Computed volume per atom, density and band gap across crystals that contain bismuth

This table summarizes volume per atom, density and band gap of 10 crystals that contain bismuth, as computed at the MS2 level with VASP.

| crystal | structure | volume per atom (Å³) | density (g/cm³) | band gap (eV) |
|---|---|---|---|---|
| BiSb | rock salt | 30.92 | 8.88 | 0.000 |
| Li3Bi | P6_3/mmc | 20.37 | 4.68 | 0.353 |
| Ba2TaBiO6 | Pmm2 | 17.56 | 7.19 | 1.943 |
| BiSb | NiAs type | 31.35 | 8.76 | 0.000 |
| CuBiH4 | R-3m | 10.05 | 7.62 | 0.000 |
| BaLiBi | P6_3/mmc | 32.94 | 5.94 | 0.566 |
| Cs2AgBiCl6 | Fm-3m | 31.55 | 4.19 | 1.946 |
| MgInBi | P4/nmm | 27.68 | 6.96 | 0.000 |
| PtBi | NiAs type | 22.47 | 14.93 | 0.000 |
| CuBiF4 | R-3m | 13.91 | 6.94 | 0.837 |

Where the band gap is larger, the density is usually lower. An exception is Ba2TaBiO6, whose band gap of 1.943 eV exceeds that of Li3Bi (0.353 eV), yet whose density (7.19 g/cm³) is higher than that of Li3Bi (4.68 g/cm³).